The substitution energy and density of states near the Fermi level tabulated here were calculated for 15 phosphorus-doped crystals. The calculations used PBEsol and were run in GPAW.

```
crystal     crystal structure                     defect  substitution energy (eV)  DOS within 0.4 eV of the Fermi level (states/eV per atom)
ZnSiBiAs                  R3m  P-doped, cell of 28 atoms                     -0.20                                                       0.07
Si5Ge2C                  Pmm2  P-doped, cell of 32 atoms                      0.24                                                       0.10
Si3Ge2C                    Cm  P-doped, cell of 36 atoms                     -1.42                                                       0.15
Ge7C                     P3m1  P-doped, cell of 32 atoms                     -0.15                                                       0.16
Si7Sn                    P3m1  P-doped, cell of 32 atoms                      0.13                                                       0.17
ZrHf2C3                 P-3m1  P-doped, cell of 24 atoms                      0.27                                                       0.17
ZrCuSiAs               P4/nmm  P-doped, cell of 32 atoms                     -0.48                                                       0.19
TiTaC2                   R-3m  P-doped, cell of 28 atoms                      1.38                                                       0.31
TaMoN2                   P3m1  P-doped, cell of 32 atoms                      1.56                                                       0.33
Hf3Al2WC2                P3m1  P-doped, cell of 32 atoms                      0.88                                                       0.34
PtTe2               CdI2 type  P-doped, cell of 27 atoms                      0.48                                                       0.35
Zr4Al2CS                P-3m1  P-doped, cell of 32 atoms                     -0.43                                                       0.46
TaFeB                   P-62m  P-doped, cell of 27 atoms                     -0.48                                                       0.57
CoS2                     Pa-3  P-doped, cell of 24 atoms                     -0.47                                                       0.57
NaLiFe2As2               P4mm  P-doped, cell of 24 atoms                     -0.71                                                       0.59
```

Of the crystals listed, P-doped TaMoN2 has the highest substitution energy, at 1.56 eV, and P-doped Si3Ge2C the lowest substitution energy, at -1.42 eV. Within this set, knowing the substitution energy of a crystal says little about its density of states near the Fermi level.

Each defect is neutral, and the energies given correspond to exchange of atoms with the pure elements.